Calculated densities of states near the Fermi level of crystals that contain oxygen

For 7 crystals that contain oxygen we compute the densities of states near the Fermi level with r2SCAN, using the unnamed plane-wave code, and collect the results in the table below. The crystal structures used here come from an earlier relaxation with rVV10. Unlike the other columns, the mean atomic mass requires no calculation, since the formula determines it.

| crystal | structure | DOS within 0.2 eV of the Fermi level (states/eV per atom) | mean atomic mass (u) |
|---|---|---|---|
| ZnGeO2 | P4/nmm | 0.13 | 43 |
| ReMoO6 | Amm2 | 0.17 | 47 |
| CuGeO2 | P4/nmm | 0.26 | 42 |
| Ti2PbBiO6 | R3 | 0.33 | 61 |
| CuSnO2 | P4/nmm | 0.35 | 54 |
| TiCrBr2O2 | Pmm2 | 0.49 | 49 |
| TaWO4 | P-6m2 | 0.50 | 71 |

TaWO4 shows the highest density of states near the Fermi level in the table (0.50 states/eV per atom), while ZnGeO2 shows the lowest (0.13 states/eV per atom). On the whole, the density of states near the Fermi level grows with the mean atomic mass, although the trend admits exceptions. Compare Ti2PbBiO6 with TiCrBr2O2. The mean atomic mass of Ti2PbBiO6 is higher (61 u against 49 u), while its density of states near the Fermi level is lower (0.33 states/eV per atom against 0.49 states/eV per atom).